This table collects calculated mean nearest-neighbour distance, density and net spin moment per atom for 11 crystals of space group C2/m. The calculations used PBE and were carried out in VASP.

```
crystal     mean nearest-neighbour distance (Å)  density (g/cm³)  net moment per atom (μB)
KCrF3                                    2.1611            3.239                     0.800
Li2VMn3O8                                1.9266            4.207                     0.370
TiV2CrO8                                 1.7744            3.754                     0.311
Li2Mn3SbO8                               1.9384            4.539                     0.284
CuSnO3                                   1.9935            5.737                     0.199
TiCu                                     2.5272            6.143                     0.162
MnCrB8                                   1.7916            4.352                     0.061
MnPbTe2                                  3.0092            7.286                     0.000
Fe3Co                                    2.4219            8.848                     0.000
Li2VCrO4                                 2.0282            4.245                     0.000
MnCdS2                                   2.6382            5.006                     0.000
```

The net spin moment per atom mostly decreases as the density increases, with some exceptions. CuSnO3 is an exception to this: its density is higher than that of Li2VCrO4 (5.737 g/cm³ against 4.245 g/cm³), yet its net spin moment per atom is larger (0.199 μB against 0.000 μB).